### Calculated formation energy, band gap and density for crystals that contain sodium

In this section we look at 13 crystals that contain sodium, whose formation energy, band gap and density were calculated with r2SCAN+rVV10 in the unnamed plane-wave code and are given in the table below. The mean atomic mass in the table is not a result of the calculations but follows directly from the formula.

| crystal | structure | formation energy (eV/atom) | band gap (eV) | mean atomic mass (u) | density (g/cm³) |
|---|---|---|---|---|---|
| Na2TaNbO6 | R-3 | −2.849 | 2.860 | 42 | 5.89 |
| KNaTaNbO6 | R3 | −2.863 | 2.739 | 43 | 5.77 |
| NaCuSe | P4/nmm | −0.710 | 0.578 | 55 | 4.99 |
| Na9Pb4 | Cmcm | −0.227 | 0.000 | 80 | 4.62 |
| Na4WMoO8 | F-43m | −2.308 | 4.960 | 36 | 4.51 |
| K3NaTe2O8 | P-3m1 | −1.550 | 3.250 | 37 | 3.69 |
| CsNaSe | P4/nmm | −0.986 | 1.837 | 78 | 3.51 |
| K3NaTeSeO8 | P3m1 | −1.561 | 3.612 | 34 | 3.49 |
| K3NaSe2O8 | P-3m1 | −1.585 | 4.698 | 30 | 3.29 |
| NaPN2 | I-42d | −0.856 | 5.281 | 20 | 3.19 |
| Na9Sn4 | Cmcm | −0.245 | 0.000 | 52 | 3.17 |
| Na2Li4MnCl8 | I4/mmm | −2.020 | 3.549 | 27 | 2.33 |
| NaCNO | Cm | −1.039 | 5.079 | 16 | 2.02 |

Splitting the table into the 7 crystals that contain oxygen and those that do not, we find mean values of the band gap of 3.885 eV and 1.874 eV respectively. In most cases, a crystal with a larger band gap has a lower mean atomic mass, though this should be read as a tendency rather than a strict rule. The tendency does not hold for Na4WMoO8 and Na2Li4MnCl8. With a larger band gap (4.960 eV against 3.549 eV), Na4WMoO8 still has a higher mean atomic mass (36 u against 27 u). A further exception appears when we compare CsNaSe with Na9Sn4. Although CsNaSe has a larger band gap than Na9Sn4, 1.837 eV as opposed to 0.000 eV, its mean atomic mass is higher, at 78 u compared with 52 u.

Whether all of these crystals can be made is not something calculations of this kind reveal, and some exist only on paper.